## Elastic constant C11, effective electron mass and elastic constant C33 in a set of crystals of four elements

The table gives the elastic constant C11, effective electron mass and elastic constant C33 of 11 crystals of four elements, all of which I computed at the PBEsol level using Quantum ESPRESSO.

```
crystal           C11 (GPa)  electron mass (mₑ)  C33 (GPa)
ScGaAsP (R3m)            94                 0.5     121.69
MgZnCdS3 (P3m1)          96                 0.2     113.13
Zn3CdSeS3 (R3m)         115                 0.1     120.66
BaYSe2F (P4/mmm)        128                 0.3     158.62
LiMgAlF6 (P312)         158                 0.6     143.66
BaTaSbO6 (P312)         204                 0.6      94.68
Al2InBN4 (P-42m)        318                 0.3     307.63
YScIn2N4 (R-3m)         350                 0.4     327.32
CaHfSO2 (P4/mmm)        358                 0.4     196.35
HfSiGe4N8 (R3m)         425                 0.3     436.38
AlB2PN2 (I-4m2)         469                 0.3     397.96
```

As a rule, though not without exceptions, the crystals with a higher elastic constant C11 are also those whose elastic constant C33 is higher. An exception: BaTaSbO6 has a higher elastic constant C11 than ScGaAsP (204 GPa against 94 GPa), yet its elastic constant C33 of 94.68 GPa is lower than the 121.69 GPa of ScGaAsP. The 4 crystals that contain nitrogen have a mean elastic constant C33 of 367.32 GPa, against 135.54 GPa for the rest.

I stress that calculations of this kind cannot tell whether every crystal here can be synthesised. Some are known only on paper.